The table below lists the density of states near the Fermi level, mean nearest-neighbour distance and Fermi velocity of 6 crystals that contain tellurium, all calculated with PBEsol in VASP.

| crystal | DOS within 0.2 eV of the Fermi level (states/eV per atom) | mean nearest-neighbour distance (Å) | mean Fermi velocity (×10⁵ m/s) |
|---|---|---|---|
| MgZnTe2 (R-3m) | 0.3 | 2.874 | 4.47 |
| GaAgTe2 (R-3m) | 0.5 | 2.873 | 7.27 |
| Cd2TeS (R-3m) | 0.3 | 2.808 | 5.40 |
| CrPbTeS (R3m) | 0.5 | 2.685 | 4.97 |
| Ta2GeTe (Imm2) | 0.2 | 2.657 | 3.78 |
| PtTe (R-3m) | 0.5 | 2.597 | 8.16 |

Knowing the mean nearest-neighbour distance of a crystal here tells us little about its Fermi velocity.